## Crystals of space group Cmmm that contain nitrogen, lattice parameter a, band gap and lattice parameter b

For 6 crystals of space group Cmmm that contain nitrogen, we calculated the lattice parameter a, band gap and lattice parameter b with r2SCAN+rVV10, using VASP 6.6.1. The results are collected in the following table.

```
crystal,a (Å),band gap (eV),b (Å)
Sc2GaInN4,6.33,1.0,9.0593
Sc3InN4,6.39,1.1,9.1148
Sc2InBN4,6.24,0.2,9.4150
Sc2AlInN4,6.29,1.3,8.9120
Sc3GaN4,6.22,0.9,8.9715
Sc3AlN4,6.21,0.6,8.8343
```

- Crystals with a larger band gap mostly have a larger lattice parameter a as well.
- An exception: Sc2AlInN4 has a band gap of 1.3 eV and Sc2GaInN4 one of 1.0 eV, so the band gap of Sc2AlInN4 is larger. Even so, the lattice parameter a of Sc2AlInN4 (6.29 Å) is smaller than that of Sc2GaInN4 (6.33 Å).
- The lattice parameter a is largest for Sc3InN4 (6.39 Å) and smallest for Sc3AlN4 (6.21 Å).
- The series Sc3AlN4 6.21 Å, Sc3GaN4 6.22 Å, Sc3InN4 6.39 Å shows a steady rise in the lattice parameter a as the element moves down the group.

Not all of these crystals may be possible to make, and calculations of this kind can't tell us which. Some exist only on paper.